### Computed formation energy, volume per atom and density for crystals that contain indium

Using the unnamed code and PBEsol, we obtained the formation energy, volume per atom and density of 11 crystals that contain indium, listed in the table that follows. Unlike the calculated values, the mean atomic mass comes from the formula rather than from the calculations.

| crystal | formation energy (eV/atom) | mean atomic mass (u) | volume per atom (Å³) | density (g/cm³) |
|---|---|---|---|---|
| AlInCu2O5 (P6_3/mmc) | -1.4317 | 38.8 | 11.2 | 5.7 |
| Y5Sc3In4N12 (I-4m2) | -1.1713 | 50.3 | 13.0 | 6.4 |
| ZnIn2F4 (I4/mmm) | -1.8465 | 53.0 | 16.3 | 5.4 |
| AlIn2AsN2 (Pm) | -0.1320 | 59.9 | 16.9 | 5.9 |
| Zr3In2Ag3 (Pmm2) | -0.0800 | 103.4 | 19.9 | 8.6 |
| InCu2Au2Sn3 (P3m1) | -0.1555 | 124.0 | 20.1 | 10.2 |
| In4B2Sb5N (P3m1) | 0.2160 | 92.0 | 23.2 | 6.6 |
| InCd (Fd-3m) | 0.0750 | 113.6 | 23.8 | 7.9 |
| InSn (Fd-3m) | -0.0043 | 116.8 | 26.0 | 7.5 |
| LaIn2 (P6_3/mmc) | -0.5485 | 122.8 | 27.1 | 7.5 |
| In7As6P (R3) | -0.1961 | 91.7 | 27.8 | 5.5 |

Crystals with a larger volume per atom mostly show a higher mean atomic mass too, although not every pair need follow this. The trend does not hold for In7As6P and InCu2Au2Sn3. Although the volume per atom of In7As6P is larger (27.8 Å³ versus 20.1 Å³), its mean atomic mass (91.7 u) is lower than that of InCu2Au2Sn3 (124.0 u). The volume per atom is largest for In7As6P (27.8 Å³) and smallest for AlInCu2O5 (11.2 Å³).

Calculations of this kind do not tell us whether all of these crystals can be made, and some of them exist only on paper.